Using r2SCAN as implemented in VASP 6.6.1, we computed the minimum direct gaps of 18 crystals with the zinc-blende structure, and the table shows them side by side. The structures themselves come from an earlier relaxation with PBEsol. One column stands apart: the mean atomic mass follows from the composition, not from the calculations.

\begin{tabular}{lrr}
\hline
crystal & minimum direct gap (eV) & mean atomic mass (u) \\
\hline
BeSe & 5.168 & 44 \\
SiC & 5.058 & 20 \\
AlN & 4.767 & 20 \\
MgO & 4.277 & 20 \\
AlP & 3.965 & 29 \\
BP & 3.656 & 21 \\
ZnS & 2.802 & 49 \\
AlAs & 2.599 & 51 \\
GaP & 2.381 & 50 \\
GaN & 2.164 & 42 \\
ZnSe & 1.955 & 72 \\
CuI & 1.749 & 95 \\
CdS & 1.604 & 72 \\
CdTe & 1.290 & 120 \\
InP & 1.144 & 73 \\
ZnO & 1.128 & 41 \\
CdSe & 1.096 & 96 \\
GaSb & 0.474 & 96 \\
\hline
\end{tabular}

At the top stands BeSe, whose minimum direct gap of 5.168 eV is the largest in the table. At the other end lies GaSb, at 0.474 eV. Where the minimum direct gap is larger, the mean atomic mass is usually lower. One pair that goes against it is AlAs and ZnO. Although AlAs has the larger minimum direct gap, 2.599 eV compared with 1.128 eV, its mean atomic mass of 51 u is higher than the 41 u of ZnO. Splitting the table helps: the 3 entries that contain cadmium average 1.330 eV in minimum direct gap, the remaining ones 2.886 eV.